In a series of GPAW calculations with HSE06@PBE, the minimum direct gaps were determined for 14 crystals of space group R32 that contain oxygen, and the table summarizes the outcome. Before these calculations, the crystal structures had been relaxed with PBE. No calculation was needed for the mean atomic mass, which is obtained directly from the chemical formula.

```
crystal     mean atomic mass (u)  minimum direct gap (eV)
KBe2BCl2O3                 20.76                      7.1
RbHg2BO3F2                 64.83                      3.2
BaAl2SnO6                  40.60                      1.7
YAlO3                      32.78                      6.0
KBe2BH2O3                  13.11                      6.3
SrSnBi2O6                  72.03                      1.5
Mg2SiCO6                   18.47                      6.3
SiO2                       20.03                      7.4
MgSiO3                     20.08                      7.0
LaLu2YO6                   67.38                      5.7
NaBe2BO3F2                 15.31                      7.4
PbGeO3                     65.57                      2.0
SrAl2SnO6                  35.63                      2.1
ZnSiO3                     28.29                      5.4
```

The mean minimum direct gap amounts to 1.8 eV among the 3 crystals that contain tin and to 5.8 eV among the remaining ones. Crystals with a larger minimum direct gap tend to have a lower mean atomic mass, although the trend is not strict. An exception to the trend appears when SiO2 is compared with KBe2BH2O3. The minimum direct gap of SiO2, 7.4 eV, is larger than that of KBe2BH2O3, 6.3 eV, and still its mean atomic mass is higher, 20.03 u against 13.11 u.